Sheets that contain germanium, calculated ionisation energy, electron affinity and band gap

Below are calculated values of the ionisation energy, electron affinity and band gap for 8 sheets that contain germanium. The method throughout was HSE06, run in VASP. Before these calculations, all structures were relaxed with rev-vdW-DF2.

| crystal | form | ionisation energy (eV) | electron affinity (eV) | band gap (eV) |
|---|---|---|---|---|
| TiGeO3 | 2 layers | 5.9 | 3.513 | 2.4 |
| GeS | 2 layers | 5.3 | 3.189 | 2.1 |
| Ge3SnSe4 | 2 layers | 4.9 | 3.566 | 1.3 |
| Sc2Ge2Se5 | 2 layers | 6.0 | 4.729 | 1.3 |
| GeSe | 5 layers | 4.8 | 3.579 | 1.3 |
| GeC | 5 layers | 5.3 | 4.143 | 1.2 |
| La2GeI2 | single layer | 5.1 | 4.354 | 0.7 |
| Ge2BiSbSe5 | turned 180°, Se over Sb | 5.3 | 4.648 | 0.7 |

Band gap and electron affinity broadly run against each other here: a larger band gap usually comes with a smaller electron affinity. Compare Sc2Ge2Se5 and GeC. Although Sc2Ge2Se5 has the larger band gap (1.3 eV, with 1.2 eV for GeC), its electron affinity is larger, at 4.729 eV against 4.143 eV.